Surface energy, mean nearest-neighbour distance, work function and density of states near the Fermi level in films that contain nitrogen

Here we collect the surface energy, mean nearest-neighbour distance, work function and density of states near the Fermi level of 6 films that contain nitrogen. The values come from calculations with LDA, run in CP2K 2026.2.

```
crystal,crystal structure,film,surface energy (J/m²),mean nearest-neighbour distance (Å),work function (eV),DOS within 0.2 eV of the Fermi level (states/eV per atom)
V2CN(110),P4/mmm,8.3 Å,1.65,1.962,4.472,0.77
VMoN2(10-10),P-3m1,4.9 Å,2.66,1.998,5.125,0.55
Ti5VN6(100),C2/m,6.3 Å,1.61,2.013,3.224,0.44
Ti2N(001),I4_1/amd,10.9 Å,2.37,2.022,3.748,0.61
TiN(001),rock salt,4.2 Å,1.85,2.022,2.962,0.51
ZrN(001),rock salt,13.8 Å,1.79,2.209,2.706,0.28
```

In most cases, a higher density of states near the Fermi level comes with a larger work function. V2CN(110) and VMoN2(10-10) break the pattern. The density of states near the Fermi level is 0.77 states/eV per atom for V2CN(110) and 0.55 states/eV per atom for VMoN2(10-10). The work function is 4.472 eV for V2CN(110) and 5.125 eV for VMoN2(10-10), so that of V2CN(110) is smaller. In this table, the density of states near the Fermi level of V2CN(110) is the highest, at 0.77 states/eV per atom. That of ZrN(001) is the lowest, at 0.28 states/eV per atom.